Calculated band gaps of crystals of space group R-3m

For 7 crystals of space group R-3m, the band gaps were calculated with HLE16 in VASP and are given below. Geometries were taken from a prior relaxation with r2SCAN. No calculation is involved in the mean atomic mass. It is fixed by the formula.

```
crystal  mean atomic mass (u)  band gap (eV)
Al4C3                   20.57           1.78
Ga4C3                   44.99           0.75
Mg2TeS                  52.07           1.15
GaAgO2                  52.40           1.74
Ca2TeS                  59.95           2.30
LaAgO2                  69.69           2.54
Sr2TeS                  83.72           2.94
```

Crystals with a larger band gap tend to have a higher mean atomic mass as well. Al4C3 and Mg2TeS do not follow this: Al4C3 has the larger band gap (1.78 eV against 1.15 eV), but its mean atomic mass is lower (20.57 u against 52.07 u).